I have now computed effective electron mass and effective hole mass for 12 crystals of space group Imm2 with PBE, running CP2K 2026.2, and the results are collected in the following table. For the structures I used geometries previously relaxed with PBEsol. Mean atomic masses follow from the formulas alone. They are not output of the calculations.

| crystal | electron mass (mₑ) | hole mass (mₑ) | mean atomic mass (u) |
|---|---|---|---|
| Si2GeSnO8 | 0.3 | 1.4 | 31.29 |
| TaNbAl2O8 | 1.5 | 1.8 | 37.98 |
| ScAlInN3 | 0.5 | 0.5 | 38.13 |
| AlGaInP3 | 0.2 | 0.2 | 50.74 |
| Hf2TiSiO8 | 1.4 | 1.8 | 46.74 |
| Sn2Pb4P2O13 | 0.2 | 0.9 | 63.63 |
| B3P2N | 0.4 | 0.3 | 18.06 |
| Al2In3P5 | 0.1 | 0.2 | 55.33 |
| ScTaPb2O6 | 0.3 | 0.5 | 73.63 |
| SrSc2HfO6 | 1.4 | 1.2 | 45.20 |
| HfSiGeSnO8 | 0.3 | 1.6 | 43.83 |
| HfTiSi2O8 | 2.0 | 1.7 | 34.21 |

Among these results, Al2In3P5 has the smallest effective electron mass (0.1 mₑ) and HfTiSi2O8 the largest effective electron mass (2.0 mₑ). As far as I can see, the effective hole mass tends to follow the effective electron mass: where the effective electron mass is larger, the effective hole mass is usually larger too.

The trend fails for ScAlInN3 and Si2GeSnO8. ScAlInN3 leads in effective electron mass, 0.5 mₑ to 0.3 mₑ, and yet its effective hole mass of 0.5 mₑ is smaller than the 1.4 mₑ of Si2GeSnO8. I see a further case with B3P2N and Sn2Pb4P2O13: B3P2N has the larger effective electron mass (0.4 mₑ, compared with 0.2 mₑ for Sn2Pb4P2O13), but its effective hole mass is smaller, at 0.3 mₑ against 0.9 mₑ. For the 4 entries that contain hafnium, I get a mean effective electron mass of 1.3 mₑ. The other crystals give a mean of 0.4 mₑ.